# Point defects in crystals that contain tungsten: calculated maximum shift of a host atom and maximum atomic spin moment

Calculations with rev-vdW-DF2 in VASP 6.6.1 provide the maximum shift of a host atom and maximum atomic spin moment of the 12 point defects in crystals that contain tungsten compiled below.

```
crystal,crystal structure,defect,max. shift of a host atom (Å),max. spin moment of an atom (μB)
WMo3Te8,Pmm2,"Mo-on-Te antisite (site 3 of 4), cell of 24 atoms",0.20,0.001
W3MoTe4Se4,P3m1,"W-on-Te antisite (site 2 of 4), cell of 36 atoms",0.18,0.034
WMoTe3Se,P3m1,"W-on-Te antisite (site 2 of 3), cell of 24 atoms",0.18,0.001
WMo3Te6Se2,P3m1,"W-on-Te antisite (site 5 of 6), cell of 36 atoms",0.17,0.027
WMo3Se8,P-6m2,"Mo-on-Se antisite (site 1 of 4), cell of 36 atoms",0.15,1.344
WMo3Te7S,P3m1,"Mo vacancy (site 3 of 3), cell of 35 atoms",0.10,0.003
W3Se2S4,Cm,"W-on-Se antisite (site 2 of 2), cell of 27 atoms",0.10,1.314
WMo3S8,Pmm2,"Mo-on-S antisite (site 3 of 4), cell of 24 atoms",0.08,1.601
W3MoS8,Pmm2,"Mo-on-S antisite (site 3 of 4), cell of 24 atoms",0.07,1.648
WMoTeS3,P3m1,"Mo-on-S antisite (site 3 of 3), cell of 24 atoms",0.07,1.572
WMoSe4,P-6m2,"Mo-on-Se antisite (next to 3 Mo), cell of 24 atoms",0.06,1.513
VWS4,P-6m2,"S vacancy (next to 3 W), cell of 23 atoms",0.05,0.670
```

The mean maximum atomic spin moment is 0.273 μB among the 6 crystals that contain tellurium and 1.348 μB among the remainder. The data show a tendency for the maximum atomic spin moment to be smaller in crystals whose maximum shift of a host atom is larger. The Mo-on-S antisite in WMo3S8 and the S vacancy in VWS4 depart from this tendency. The Mo-on-S antisite in WMo3S8 has the larger maximum shift of a host atom (0.08 Å against 0.05 Å), yet its maximum atomic spin moment (1.601 μB) is larger than that of the S vacancy in VWS4 (0.670 μB). Likewise, the W-on-Te antisite in W3MoTe4Se4 has a larger maximum shift of a host atom than the Mo vacancy in WMo3Te7S (0.18 Å and 0.10 Å, respectively), while the maximum atomic spin moment of the W-on-Te antisite in W3MoTe4Se4 (0.034 μB) is larger than that of the Mo vacancy in WMo3Te7S (0.003 μB).